## Table of ionisation energy, mean nearest-neighbour distance, electron affinity and surface energy for films with (11-20) faces

Each row of the table is one of 6 films with (11-20) faces, with its ionisation energy, mean nearest-neighbour distance, electron affinity and surface energy as obtained from PBE calculations in VASP.

| crystal | crystal structure | film | ionisation energy (eV) | mean nearest-neighbour distance (Å) | electron affinity (eV) | surface energy (J/m²) |
|---|---|---|---|---|---|---|
| Al2SbAs(11-20) | R3m | 6.3 Å | 5.057 | 2.5255 | 4.9 | 0.601 |
| Al4SbAs3(11-20) | R3m | 6.2 Å | 5.129 | 2.4952 | 5.0 | 0.655 |
| RbAsF6(11-20) | R-3 | 7.8 Å | 9.442 | 1.9280 | 4.3 | 0.066 |
| Al2BiAs(11-20) | R3m | 4.3 Å | 5.067 | 2.5095 | 3.5 | 0.354 |
| Al2Ga3As5(11-20) | R3m | 4.1 Å | 5.381 | 2.4233 | 3.7 | 0.488 |
| GaInAsN(11-20) | P3m1 | 7.6 Å | 5.083 | 2.0972 | 4.6 | 0.418 |

- The two ends of the surface energy column are Al4SbAs3(11-20), whose value of 0.655 J/m² is the highest, and RbAsF6(11-20), whose value of 0.066 J/m² is the lowest.
- Across most of the table, the crystals with a larger electron affinity are also the ones with a higher surface energy.
- This does not hold for RbAsF6(11-20) and Al2BiAs(11-20). Although RbAsF6(11-20) has the larger electron affinity of the two (4.3 eV against 3.5 eV), its surface energy is lower, at 0.066 J/m² against 0.354 J/m².